The table below lists volume per atom and band gap for 9 crystals that contain oxygen, calculated with PBE in SIESTA 5.4.2.

| crystal | structure | volume per atom (Å³) | band gap (eV) |
|---|---|---|---|
| HfSnO4 | F-43m | 30.46 | 3.7 |
| Ba3Nb2O8 | R-3m | 17.97 | 4.6 |
| SrPbBi4O8 | Amm2 | 17.33 | 0.9 |
| Ba2SrZr3O9 | P4/mmm | 14.98 | 3.1 |
| BaSr2Nb3O9 | P4/mmm | 13.61 | 0.0 |
| MgIn2O4 | spinel | 13.54 | 1.7 |
| ScVPb2O6 | P4/mmm | 12.98 | 0.0 |
| TaAgO3 | cubic perovskite | 12.75 | 1.8 |
| Sr2TiRuO6 | P4/mmm | 12.27 | 0.0 |

Crystals with a larger volume per atom mostly have a larger band gap as well. BaSr2Nb3O9 and TaAgO3 run against this tendency. BaSr2Nb3O9 has the larger volume per atom, 13.61 Å³ against 12.75 Å³, yet its band gap is smaller: 0.0 eV against 1.8 eV.